## Maximum shift of a host atom and outward shift of the neighbours for scandium vacancies in crystals that contain scandium

For 11 scandium vacancies in crystals that contain scandium, the table gives the maximum shift of a host atom and outward shift of the neighbours, as calculated with SevenNet-l3i5 in SevenNet.

| crystal | crystal structure | defect | max. shift of a host atom (Å) | mean outward shift of neighbours (Å) |
|---|---|---|---|---|
| MgSc7 | P-6m2 | Sc vacancy (site 2 of 3), cell of 23 atoms | 0.17 | 0.0 |
| ScTaFeCo | P4mm | Sc vacancy, cell of 31 atoms | 0.22 | 0.0 |
| ScAuSi | P-6m2 | Sc vacancy (site 2 of 2), cell of 23 atoms | 0.06 | 0.0 |
| Sc6In2O | Fm-3m | Sc vacancy, cell of 35 atoms | 0.19 | 0.0 |
| Sc3ZrN4 | Pm-3m | Sc vacancy, cell of 31 atoms | 0.13 | 0.1 |
| Sc4AlInN6 | Cm | Sc vacancy (site 2 of 4), cell of 35 atoms | 0.16 | 0.1 |
| Sc5GaN6 | P-3m1 | Sc vacancy (site 3 of 3), cell of 47 atoms | 0.13 | 0.1 |
| Sc3InN4 | C2/m | Sc vacancy (site 2 of 4), cell of 31 atoms | 0.18 | 0.1 |
| Sc6AlInN8 | Pmmm | Sc vacancy (site 3 of 3), cell of 31 atoms | 0.17 | 0.2 |
| Sc6InN7 | C2/m | Sc vacancy (site 1 of 3), cell of 27 atoms | 0.17 | 0.2 |
| Sc3AlN4 | C2/m | Sc vacancy (site 2 of 2), cell of 31 atoms | 0.21 | 0.2 |

Maximum shift of a host atom and outward shift of the neighbours appear unrelated in these data. The Sc vacancy in ScTaFeCo has the largest maximum shift of a host atom in the table, 0.22 Å, and the Sc vacancy in ScAuSi the smallest, 0.06 Å.